**Crystals of space group I-42m: calculated mean nearest-neighbour distance, elastic constant C44 and elastic constant C11**

I calculated mean nearest-neighbour distance, elastic constant C44 and elastic constant C11 for 13 crystals of space group I-42m with MACE-MPA-0+D3(BJ), using MACE. The results are collected in the table below.

```
crystal     mean nearest-neighbour distance (Å)  C44 (GPa)  C11 (GPa)
Hf2TiNbO8                                 1.988      16.91        441
Hf2TiSnO8                                 1.985      14.99        421
Zr2GeSnO8                                 1.965      47.62        384
In8As7P                                   2.622      32.69         75
Cu2HgSiTe4                                2.591      25.28         69
Mg2AlAgSe4                                2.468      22.41         68
LiMg2AlSe4                                2.456      27.60         60
Au2HgSiTe4                                2.632      11.81         58
AlCd2CuTe4                                2.663      21.06         57
Ag2HgSiTe4                                2.633      15.09         51
AlCd2AgTe4                                2.700      19.09         51
LiAlCd2Te4                                2.688      18.84         42
Li2HgSiTe4                                2.603      11.57         39
```

On the whole, a larger mean nearest-neighbour distance goes with a lower elastic constant C11 in this table. AlCd2CuTe4 and Li2HgSiTe4 are an exception. AlCd2CuTe4 has the larger mean nearest-neighbour distance (2.663 Å against 2.603 Å). Yet its elastic constant C11 is higher, at 57 GPa against 39 GPa. For the series Cu2HgSiTe4 2.591 Å, Ag2HgSiTe4 2.633 Å, Au2HgSiTe4 2.632 Å, in which one element moves down its group, I find that the mean nearest-neighbour distance goes up at some steps and down at others. The largest value of mean nearest-neighbour distance in this set, 2.700 Å, is that of AlCd2AgTe4. The smallest, 1.965 Å, is that of Zr2GeSnO8.